The effective hole mass and band gap shown here for 11 crystals that contain boron come from PBEsol calculations run in Quantum ESPRESSO 7.5. Mean atomic masses in the table follow from the formulas and are not results of the calculations.

| crystal | structure | hole mass (mₑ) | mean atomic mass (u) | band gap (eV) |
|---|---|---|---|---|
| Al2InBN4 | P-42m | 0.5 | 29.45 | 2.002 |
| BN | zinc blende | 0.5 | 12.41 | 4.349 |
| AlGaB2O6 | R-3 | 1.3 | 21.43 | 4.958 |
| Al2GaBN4 | Pmm2 | 0.7 | 23.82 | 2.637 |
| Al3B2As3P2 | Imm2 | 0.3 | 38.93 | 0.309 |
| AlGa2BN4 | Pm | 0.6 | 29.16 | 2.903 |
| VBe2BO6 | R3 | 1.8 | 17.58 | 2.993 |
| NaMgBO3 | C2/c | 1.6 | 17.68 | 3.692 |
| B3SbAs2 | P3m1 | 0.2 | 50.67 | 0.625 |
| B3Sb2As | Imm2 | 0.2 | 58.48 | 0.629 |
| Al5B2P7 | Imm2 | 0.3 | 26.67 | 0.764 |

Averaged over the 3 crystals that contain oxygen, the effective hole mass is 1.6 mₑ. For the rest it is 0.4 mₑ. In most cases, the crystals whose mean atomic mass is higher have a smaller effective hole mass. One exception is AlGaB2O6: its mean atomic mass is higher than that of BN (21.43 u against 12.41 u), yet its effective hole mass is larger (1.3 mₑ against 0.5 mₑ). With PBEsol, calculated band gaps usually come out smaller than measured values.